### Aluminium-doped crystals that contain tin: density of states near the Fermi level and substitution energy

This table contains density of states near the Fermi level and substitution energy of 9 aluminium-doped crystals that contain tin. The values come from PBEsol calculations run in VASP.

```
crystal,crystal structure,defect,DOS within 0.4 eV of the Fermi level (states/eV per atom),substitution energy (eV)
Cd2SnSeS2,I4mm,"Al-doped, cell of 30 atoms",0.09,-1.2
SiSn,P3m1,"Al-doped, cell of 24 atoms",0.13,-0.3
Si7Sn,P3m1,"Al-doped, cell of 32 atoms",0.08,-0.2
Mg2CdSnSe4,P4/mmm,"Al-doped, cell of 32 atoms",0.11,-0.1
GeSn,wurtzite,"Al-doped, cell of 36 atoms",0.11,0.0
Cs4Au7Sn2,R-3m,"Al-doped, cell of 26 atoms",0.24,0.1
Nb3Sn,Pm-3n,"Al-doped, cell of 32 atoms",1.17,0.2
GeSn5,Cm,"Al-doped, cell of 24 atoms",0.17,0.3
Si3Sn,Cm,"Al-doped, cell of 24 atoms",0.16,0.4
```

The substitution energy ranges from −1.2 eV for Al-doped Cd2SnSeS2 to 0.4 eV for Al-doped Si3Sn. Density of states near the Fermi level and substitution energy tend to move together here. Crystals with a higher density of states near the Fermi level mostly show a higher substitution energy. The tendency does not hold for Al-doped Cs4Au7Sn2 compared with Al-doped Si3Sn. With density of states near the Fermi level values of 0.24 states/eV per atom and 0.16 states/eV per atom, their substitution energies are 0.1 eV and 0.4 eV, so the substitution energy of Al-doped Cs4Au7Sn2 is lower. Conditions: neutral defects, energies relative to the pure elements as the source and sink of atoms.